The table lists the density of states near the Fermi level and mean nearest-neighbour distance of 9 crystals of two elements, calculated with TPSS in VASP 6.6.1.

| crystal | structure | DOS within 0.2 eV of the Fermi level (states/eV per atom) | mean nearest-neighbour distance (Å) |
|---|---|---|---|
| AlAg | WC type | 0.24 | 2.79 |
| NiSi | Pmmn | 0.27 | 2.34 |
| NbN | NiAs type | 0.28 | 2.25 |
| NbP | NiAs type | 0.41 | 2.55 |
| TaN | rock salt | 0.42 | 2.21 |
| Ga3Ni5 | Cmmm | 0.47 | 2.45 |
| TiNi3 | Cu3Au type | 0.50 | 2.53 |
| MnPt3 | Cu3Au type | 0.76 | 2.76 |
| V2Co | antifluorite | 1.73 | 2.38 |

Within this table, the mean nearest-neighbour distance cannot be inferred from the density of states near the Fermi level. The two show no clear trend. The density of states near the Fermi level ranges from 0.24 states/eV per atom for AlAg to 1.73 states/eV per atom for V2Co.